Crystals that contain hafnium: calculated formation energies

Using PBE+D3(BJ) as implemented in VASP, we computed the formation energies of 11 crystals that contain hafnium. The table below summarizes these values. The column for mean atomic mass is derived from each formula and does not depend on the calculations.

```
crystal,mean atomic mass (u),formation energy (eV/atom)
Hf3WSe8 (Pmm2),113,-0.946
ZrHfSnSe6 (P312),96,-0.955
Hf2WMoSe3S5 (Pm),86,-0.988
Zr2HfVSe8 (C2/m),87,-1.132
ZrHf2TaSe8 (C2/m),105,-1.183
ZrHfTi2Se8 (P2/m),83,-1.211
Hf3ReS8 (Pmm2),82,-1.242
Hf2SnS6 (P-3m1),74,-1.307
ZrHfTaS6 (Cm),71,-1.477
Hf2Br3Cl3 (P-62m),88,-1.676
ZrHf2S6 (P-31m),71,-1.685
```

The highest formation energy in the table belongs to Hf3WSe8 (-0.946 eV/atom), and the lowest belongs to ZrHf2S6 (-1.685 eV/atom). The mean atomic mass and the formation energy largely move together, so a higher mean atomic mass mostly comes with a higher formation energy. An exception is Hf2Br3Cl3: its mean atomic mass is higher than that of ZrHfTi2Se8 (88 u against 83 u), yet its formation energy is lower (-1.676 eV/atom against -1.211 eV/atom). The same kind of exception also appears for ZrHf2TaSe8 and Hf2WMoSe3S5, where the higher mean atomic mass belongs to ZrHf2TaSe8 (105 u against 86 u) and yet the formation energy of ZrHf2TaSe8 is lower, at -1.183 eV/atom compared with -0.988 eV/atom for Hf2WMoSe3S5. The mean formation energy is -1.069 eV/atom among the 6 crystals that contain selenium and -1.477 eV/atom among the rest.